## Substitution energy and distance to the site's neighbours computed for a set of cadmium-doped crystals

The values of substitution energy and distance to the site's neighbours shown here for 14 cadmium-doped crystals were obtained from calculations with MACE-MPA-0, run in MACE.

| crystal | crystal structure | defect | substitution energy (eV) | mean distance to neighbours (Å) |
|---|---|---|---|---|
| Mg2SeS | R3m | Cd-doped, cell of 28 atoms | 1.418 | 2.63 |
| BaLaGaO4 | P2_12_12_1 | Cd-doped, cell of 28 atoms | 3.617 | 2.21 |
| HgSe | P3_221 | Cd-doped, cell of 24 atoms | -0.760 | 2.69 |
| GaAl3N4 | Pm | Cd-doped, cell of 32 atoms | 4.617 | 2.20 |
| Zn3N2 | Ia-3 | Cd-doped, cell of 40 atoms | 0.984 | 2.31 |
| Au5Sn | R32 | Cd-doped, cell of 24 atoms | -0.290 | 2.97 |
| In2CuAgTe4 | I-4 | Cd-doped, cell of 32 atoms | 0.053 | 2.85 |
| BiSb3Se6 | – | Cd-doped, sheet, cell of 20 atoms | -0.515 | 2.90 |
| LiTlPd2 | I4/mmm | Cd-doped, cell of 32 atoms | -0.240 | 2.85 |
| LiPt2 | cubic Laves | Cd-doped, cell of 24 atoms | 0.691 | 3.12 |
| GaInSb2 | R3m | Cd-doped, cell of 32 atoms | 0.170 | 2.81 |
| Al7Si | P4/mmm | Cd-doped, cell of 64 atoms | 0.184 | 2.90 |
| Al2Ga2SbAs3 | Amm2 | Cd-doped, cell of 48 atoms | 0.558 | 2.67 |
| Li2Mg | Cmcm | Cd-doped, cell of 36 atoms | -0.563 | 3.15 |

Crystals with a larger distance to the site's neighbours tend to have a lower substitution energy, though not in every case. A departure from this pattern is seen for Cd-doped LiPt2 and Cd-doped HgSe. Their distances to the site's neighbours are 3.12 Å and 2.69 Å, so Cd-doped LiPt2 has the larger distance to the site's neighbours, but the substitution energies are 0.691 eV and -0.760 eV, so the substitution energy of Cd-doped LiPt2 is higher. Averaged over the 4 crystals that contain gallium, the substitution energy is 2.240 eV, while the remaining crystals average 0.096 eV. The highest substitution energy in the table belongs to Cd-doped GaAl3N4 (4.617 eV), the lowest to Cd-doped HgSe (-0.760 eV). All defects considered here are neutral. Their energies refer to atoms exchanged with the pure elements.